Calculated formation energy, density and mean nearest-neighbour distance for crystals of three elements

Below you will find 10 crystals of three elements. Their formation energy, density and mean nearest-neighbour distance were calculated with PET-OMAD-S, and UPET was the program used. Keep in mind that the mean atomic mass needs no calculation of this kind, since the formula already fixes it.

```
crystal,structure,formation energy (eV/atom),mean atomic mass (u),density (g/cm³),mean nearest-neighbour distance (Å)
Hg3AsP,P-6m2,0.233,141.53,9.267,2.586
In3AgAu2,R3m,-0.157,141.04,10.440,2.755
Al2AsP,Pmmn,-0.299,39.96,3.915,2.516
Al3InAs4,Cm,-0.357,61.93,4.263,2.477
Hf2Al3C4,P6_3/mmc,-0.526,54.00,7.708,2.092
Al2AsN,F-43m,-0.532,35.72,3.646,2.085
ZnCd3Se4,P3m1,-0.573,89.81,5.589,2.561
TlPbBr3,cubic perovskite,-0.848,130.26,5.516,3.145
MgZnS2,I-42d,-1.115,38.45,3.063,2.358
Hf3TiN4,P-6m2,-1.874,79.92,12.217,2.207
```

Looking down the column, TlPbBr3 has the largest mean nearest-neighbour distance in the table (3.145 Å), while Al2AsN has the smallest (2.085 Å). One trend stands out: when the mean atomic mass is higher, the mean nearest-neighbour distance is in most cases larger too.

Exceptions do occur, such as Hf3TiN4 compared with Al2AsP. With 79.92 u against 39.96 u, Hf3TiN4 has the higher mean atomic mass, but its mean nearest-neighbour distance (2.207 Å) is smaller than that of Al2AsP (2.516 Å). Another counterexample comes from Hg3AsP and TlPbBr3. If you look at the mean atomic mass, Hg3AsP has the higher value (141.53 u against 130.26 u). Now look at the mean nearest-neighbour distance. Here Hg3AsP has 2.586 Å and TlPbBr3 has 3.145 Å, so the mean nearest-neighbour distance of Hg3AsP is smaller than that of TlPbBr3.